For 12 crystals of space group P-43m, the table gives the estimated Vickers hardness, longitudinal speed of sound, heat capacity at 300 K and mean nearest-neighbour distance as calculated in UPET 0.3.1 at the PET-OMAD-S level.

| crystal | estimated Vickers hardness (GPa) | longitudinal speed of sound (km/s) | isobaric heat capacity at 300 K (J/(K·mol of atoms)) | mean nearest-neighbour distance (Å) |
|---|---|---|---|---|
| SiC7 | 46.79 | 14.791 | 10 | 1.6248 |
| B4AsN3 | 31.14 | 11.174 | 13 | 1.6890 |
| Ga3BN4 | 19.00 | 8.131 | 16 | 1.7459 |
| Ga4SbN3 | 8.73 | 5.624 | 21 | 2.1019 |
| GaB3As4 | 11.50 | 6.332 | 20 | 2.1488 |
| In3BAs4 | 4.85 | 4.386 | 23 | 2.3256 |
| Si7Ge | 7.46 | 7.404 | 20 | 2.3591 |
| In4As3N | 4.42 | 4.240 | 23 | 2.3857 |
| Al4As3P | 5.62 | 5.959 | 22 | 2.4145 |
| SiGe7 | 6.16 | 4.942 | 23 | 2.4260 |
| Ga4Sb3P | 4.53 | 4.196 | 24 | 2.4981 |
| Ge5Sn3 | 3.82 | 3.943 | 24 | 2.5506 |

The longitudinal speed of sound ranges from 3.943 km/s for Ge5Sn3 to 14.791 km/s for SiC7. There is a tendency for the heat capacity at 300 K to be lower when the longitudinal speed of sound is higher. Al4As3P and Ga4SbN3 go against this tendency. Al4As3P has the higher longitudinal speed of sound (5.959 km/s against 5.624 km/s), yet its heat capacity at 300 K is higher: 22 J/(K·mol of atoms) against 21 J/(K·mol of atoms).